## Calculated density, volume per atom and band gap for crystals of space group I-42m

This table covers 9 crystals of space group I-42m. The columns give density, volume per atom and band gap, calculated with PBE using VASP. The formula of each crystal fixes its mean atomic mass. The calculations play no part in it.

```
crystal     density (g/cm³)  volume per atom (Å³)  mean atomic mass (u)  band gap (eV)
MgNi3Te4              5.706                 25.86                    89            0.0
Zn4S3O                4.326                 17.93                    47            1.3
AlGa3Sb4              4.998                 30.03                    90            0.1
MgCd3Te4              5.058                 35.78                   109            1.0
Cd3HgTe4              5.982                 36.37                   131            0.2
CdHg3S4               6.515                 26.84                   105            0.0
YAl3N4                3.821                 12.27                    28            2.5
Rb2Tl4HgSn            7.246                 37.46                   163            0.0
Al3InSb4              4.479                 31.64                    85            0.8
```

Sorting by the band gap roughly sorts the crystals by the density in reverse. The tendency does not hold for MgCd3Te4 and AlGa3Sb4. MgCd3Te4 has a larger band gap (1.0 eV vs. 0.1 eV). Its density is nonetheless higher (5.058 g/cm³ vs. 4.998 g/cm³).

The band gaps here come from PBE. They are usually smaller than measured values.